**A table of crystals of space group I-4m2: degree of spin polarisation near the Fermi level, volume per atom and density**

Using PBEsol in VASP, we calculated the degree of spin polarisation near the Fermi level, volume per atom and density of 9 crystals of space group I-4m2, and the results are collected in the table below.

\begin{tabular}{lrrr}
\hline
crystal & degree of spin polarisation (\%) & volume per atom (Å³) & density (g/cm³) \\
\hline
SmGa2FeNi & 48.8 & 16.5 & 8.122 \\
FeNiB2 & 51.6 & 7.8 & 7.256 \\
BaCoPtAs2 & 8.2 & 20.5 & 8.747 \\
CoNi2Cu & 68.7 & 10.6 & 9.386 \\
Zn2CuO3 & 50.8 & 11.6 & 5.760 \\
LaCoAuGe2 & 40.4 & 18.5 & 9.696 \\
FePdB2 & 70.0 & 8.9 & 8.545 \\
LaGdSi4 & 10.4 & 20.0 & 5.658 \\
FePtB2 & 71.5 & 9.2 & 12.332 \\
\hline
\end{tabular}

On the whole, crystals with a higher degree of spin polarisation near the Fermi level have a smaller volume per atom, though the rule is not strict. The comparison of FePtB2 with FeNiB2 goes against the trend. With 71.5 % to 51.6 %, FePtB2 has the higher degree of spin polarisation near the Fermi level, but with 9.2 Å³ to 7.8 Å³, its volume per atom is the larger of the two.